Calculated band gaps for crystals that contain magnesium

The table below lists the band gaps of 9 crystals that contain magnesium, calculated with PBE0 in VASP 6.6.1. These calculations start from structures relaxed with PBE. The mean atomic mass column is derived from the formula of each crystal, not calculated.

```
crystal	band gap (eV)	mean atomic mass (u)
Mg2SiO4 (spinel)	7.40	20.10
Mg3B2S6 (Pnnm)	3.57	26.08
Mg3P2O8 (P2_1/c)	7.67	20.22
Mg2Ge (antifluorite)	1.21	40.41
MgF2 (fluorite)	9.12	20.77
Mg8Si3Ge (Pm-3m)	1.14	29.28
Mg2Ge3O8 (P6_3mc)	5.10	30.35
NaLiMg2V2O8 (Amm2)	5.80	22.03
MgZnTe2 (P3m1)	2.76	86.22
```

At one end of the band gap range stands MgF2 with 9.12 eV. At the other end stands Mg8Si3Ge with 1.14 eV. Crystals with a larger band gap tend to have a lower mean atomic mass. The trend does not hold for every pair. MgF2 has the larger band gap (9.12 eV against 7.40 eV), yet its mean atomic mass is higher than that of Mg2SiO4 (20.77 u against 20.10 u). For the 3 entries that contain germanium, the band gap averages 2.48 eV. For all other entries it averages 6.05 eV.